Results for films that contain nitrogen: surface energy and mean nearest-neighbour distance

For 19 films that contain nitrogen, I calculated the surface energy and mean nearest-neighbour distance with PBE in VASP, and the results are in the table below.

| crystal | crystal structure | film | surface energy (J/m²) | mean nearest-neighbour distance (Å) |
|---|---|---|---|---|
| Ba3BiN(10-10) | P6_3/mmc | 13.5 Å | 0.369 | 2.91 |
| GaIn2As2N(100) | I-4m2 | 8.0 Å | 0.485 | 2.33 |
| YScN2(110) | P4/mmm | 11.8 Å | 0.912 | 2.28 |
| Ta2Nb3N5(010) | Amm2 | 22.2 Å | 3.060 | 2.20 |
| GaInAsN(11-20) | R3m | 5.6 Å | 0.142 | 2.18 |
| Zr2HfN3(10-10) | P-3m1 | 8.4 Å | 2.435 | 2.16 |
| Sc3In2N5(100) | C2/m | 4.7 Å | 2.099 | 2.14 |
| ScInN2(010) | C2/m | 6.5 Å | 1.852 | 2.14 |
| Sc5AlN6(100) | C2/m | 4.7 Å | 2.901 | 2.13 |
| MgSnN2(11-20) | P-6m2 | 5.6 Å | 1.002 | 2.12 |
| GaN(001) | rock salt | 8.5 Å | 0.835 | 2.11 |
| TiN(001) | rock salt | 17.0 Å | 1.203 | 2.09 |
| NbMoCN(11-20) | P3m1 | 5.9 Å | 2.259 | 2.07 |
| AlGa2P2N(010) | Cm | 7.3 Å | 0.727 | 2.05 |
| Ga3AsN2(100) | I-4m2 | 5.3 Å | 0.857 | 2.03 |
| Mo2N(11-20) | R-3m | 5.8 Å | 2.560 | 2.01 |
| AlGaPN(11-20) | R3m | 3.5 Å | 0.388 | 1.95 |
| FeN(110) | zinc blende | 7.5 Å | 1.404 | 1.79 |
| BN(10-10) | wurtzite | 4.4 Å | -0.413 | 1.42 |

The largest mean nearest-neighbour distance belongs to Ba3BiN(10-10) (2.91 Å), while BN(10-10) has the smallest (1.42 Å). No clear link shows up between the mean nearest-neighbour distance and the surface energy in this set. For GaN(001) and NbMoCN(11-20), a similar mean nearest-neighbour distance (2.11 Å, 2.07 Å) goes with a clearly different surface energy (0.835 J/m², 2.259 J/m²).